# Density and volume per atom for crystals that contain carbon

For 11 crystals that contain carbon I ran PBE calculations in Quantum ESPRESSO 7.5. The table shows the resulting density and volume per atom. The mean atomic mass isn't a calculated result. It follows directly from the formula.

\begin{tabular}{lrrrr}
\hline
crystal & structure & density (g/cm³) & volume per atom (Å³) & mean atomic mass (u) \\
\hline
Ta3AlC2 & P6\_3/mmc & 12.311 & 13.35 & 99 \\
TaC & R3m & 11.380 & 14.08 & 96 \\
Hf3C2N & Immm & 12.893 & 12.31 & 96 \\
Ta4VWC6 & P3m1 & 13.284 & 10.74 & 86 \\
TaNbWC3 & P-62m & 11.536 & 11.85 & 82 \\
LaZn2AsC & P4mm & 6.117 & 19.36 & 71 \\
Y2C & R-3m & 4.566 & 23.01 & 63 \\
Ti2WSiC2 & P6\_3mc & 7.675 & 11.96 & 55 \\
Zr2Nb6C3N5 & P3m1 & 7.492 & 11.72 & 53 \\
Mg3TeC & Pm-3m & 3.878 & 18.20 & 43 \\
Si3GeC2 & Pm & 3.707 & 13.51 & 30 \\
\hline
\end{tabular}

Crystals with a higher density mostly have a higher mean atomic mass as well, though not in every case. It doesn't hold for every pair. For Ta4VWC6 I get a density of 13.284 g/cm³ and a mean atomic mass of 86 u, for Ta3AlC2 a density of 12.311 g/cm³ and a mean atomic mass of 99 u, so Ta4VWC6 has the higher density but its mean atomic mass is lower. The density of Ta3AlC2 is lower than that of Ta4VWC6 despite its heavier atoms, simply because the volume per atom of Ta3AlC2 is 13.35 Å³, against 10.74 Å³ for Ta4VWC6. Of all the entries, Ta4VWC6 comes out with the highest density (13.284 g/cm³), while the lowest density belongs to Si3GeC2 (3.707 g/cm³). I get a mean density of 12.128 g/cm³ for the 4 crystals that contain tantalum and 6.618 g/cm³ for all others.